## Crystals that contain aluminium: elastic constant C12, elastic constant C11 and elastic constant C13

The table lists the elastic constant C12, elastic constant C11 and elastic constant C13 of 11 crystals that contain aluminium, calculated with PBEsol in GPAW.

| crystal | C12 (GPa) | C11 (GPa) | C13 (GPa) |
|---|---|---|---|
| YAlO3 (P3m1) | 135.98 | 267.68 | 65.2 |
| AlInS3 (R32) | 77.41 | 150.89 | 57.3 |
| AlInS3 (R3c) | 73.15 | 155.03 | 52.9 |
| TiAl5Ir (P4/mmm) | 52.88 | 233.43 | 85.6 |
| AlNO4 (P3_221) | 49.77 | 102.72 | 52.0 |
| AlTlAsP (P3m1) | 45.82 | 104.59 | 35.2 |
| Al5InN6 (P4/mmm) | 40.97 | 528.51 | 153.2 |
| Al2GaInSb4 (P3m1) | 36.51 | 85.00 | 24.9 |
| LiMg2AlSe4 (I-42m) | 33.95 | 56.90 | 38.6 |
| GaAlAs2 (P-4m2) | 28.70 | 133.96 | 53.2 |
| Al3Sb2As (I-4m2) | 25.79 | 107.83 | 44.7 |

The elastic constant C13 is highest for Al5InN6 and lowest for Al2GaInSb4, at 153.2 GPa and 24.9 GPa. Crystals with a higher elastic constant C11 mostly have a higher elastic constant C13. YAlO3 and TiAl5Ir run against the tendency. YAlO3 has the higher elastic constant C11, 267.68 GPa against 233.43 GPa, yet the lower elastic constant C13, 65.2 GPa against 85.6 GPa.